The table lists the density and volume per atom of 7 crystals with the wurtzite structure, calculated with BP86 in GPAW. The column for mean atomic mass is derived from the formula of each crystal and involves no calculation.

```
crystal  mean atomic mass (u)  density (g/cm³)  volume per atom (Å³)
ZnO                      40.7              5.5                 12.22
InAs                     94.9              5.3                 29.69
GaAs                     72.3              5.0                 24.25
CdS                      72.2              4.6                 26.02
GaP                      50.3              3.9                 21.32
AlN                      20.5              3.2                 10.70
SiC                      20.0              3.1                 10.61
```

Ranked by volume per atom, the crystals largely follow the same ranking in mean atomic mass, but the match is not exact. CdS is an exception to this: its volume per atom is larger than that of GaAs (26.02 Å³ against 24.25 Å³), yet its mean atomic mass is lower (72.2 u against 72.3 u). The volume per atom ranges from 10.61 Å³ for SiC to 29.69 Å³ for InAs.